Calculated values of density of states near the Fermi level and work function are given below for 16 films that contain titanium. All were obtained with LDA in GPAW 26.7.0. Relaxation of the structures had been carried out beforehand with PBE.

```
crystal,crystal structure,film,DOS within 0.2 eV of the Fermi level (states/eV per atom),work function (eV)
TiMoC(11-20),P3m1,7.5 Å,0.785,3.83
TiS(11-20),–,"8 Å, S at the surface",0.947,4.02
TiC(110),rock salt,9.2 Å,0.389,4.11
HfTiSi2(010),Pmc2_1,15.4 Å,0.631,4.16
HfTiSi2Ge2(110),F222,10.9 Å,0.509,4.22
TiVSi4(001),P2/c,8.1 Å,0.652,4.38
TiGe2(100),Fddd,7.6 Å,0.795,4.43
Ti3Al2Ga(001),P2/m,6.9 Å,1.311,4.55
TiMnSb2(11-20),P-3m1,8.0 Å,0.804,4.65
TiCu2Mo(100),Pmn2_1,8.8 Å,0.919,4.80
TiTaSi4(100),Amm2,5.3 Å,0.664,4.81
TiGa2Co3(110),–,"12 Å, Ti at the surface",0.829,4.87
Ti2NiPtSi4(010),–,"13 Å, Ni at the surface",0.583,4.90
TiPtSi2(100),Pmn2_1,4.0 Å,0.643,4.90
TiNbRe2(010),–,"9 Å, Nb at the surface",0.807,5.05
TiIrO4(010),Cmmm,13.0 Å,0.487,6.41
```

No consistent tendency linking the work function to the density of states near the Fermi level is observed in the table. If the table is divided, the 6 crystals that contain silicon give a mean density of states near the Fermi level of 0.614 states/eV per atom, and the others give 0.807 states/eV per atom.